**Calculated work function and density of states near the Fermi level of films with (0001) faces**

The following table gives work function and density of states near the Fermi level for 11 films with (0001) faces. The values were obtained from vdW-DF-C09 calculations performed with SIESTA. The geometries were not optimised in these runs but taken from relaxations performed with PBE.

\begin{tabular}{lrrrr}
\hline
crystal & crystal structure & film & work function (eV) & DOS within 0.2 eV of the Fermi level (states/eV per atom) \\
\hline
Ag(0001) & – & 14 Å, Ag at the surface & 4.555 & 0.3 \\
Al3Ni2(0001) & P-3m1 & 9.8 Å & 3.973 & 0.2 \\
Ir(0001) & hcp & 15.6 Å & 5.318 & 1.3 \\
Co5Ni2(0001) & – & 14 Å, Ni at the surface & 4.805 & 1.1 \\
Co(0001) & – & 14 Å, Co at the surface & 4.879 & 0.9 \\
CuAg2(0001) & – & 14 Å, Cu at the surface & 4.321 & 0.3 \\
TiAg2(0001) & – & 14 Å, Ti at the surface & 3.931 & 0.9 \\
Co5Ag2(0001) & – & 14 Å, Ag at the surface & 4.943 & 0.8 \\
Fe2Co5(0001) & – & 14 Å, Fe at the surface & 4.881 & 1.1 \\
InAg2(0001) & – & 14 Å, In at the surface & 3.801 & 0.3 \\
Co2Ru(0001) & CdI2 type & 18.7 Å & 4.894 & 1.6 \\
\hline
\end{tabular}

The highest density of states near the Fermi level in the table belongs to Co2Ru(0001) (1.6 states/eV per atom). The lowest belongs to Al3Ni2(0001) (0.2 states/eV per atom). As a rule, though not without exception, the crystals with a larger work function also show a higher density of states near the Fermi level.

The tendency does not hold for Co5Ag2(0001) compared with Co5Ni2(0001). Although the work function of Co5Ag2(0001) is larger, 4.943 eV as opposed to 4.805 eV, its density of states near the Fermi level of 0.8 states/eV per atom is lower than the 1.1 states/eV per atom of Co5Ni2(0001). Ag(0001) and TiAg2(0001) also do not follow the trend. The work function is larger for Ag(0001) (4.555 eV) than for TiAg2(0001) (3.931 eV), while the density of states near the Fermi level of Ag(0001) (0.3 states/eV per atom) is lower than that of TiAg2(0001) (0.9 states/eV per atom).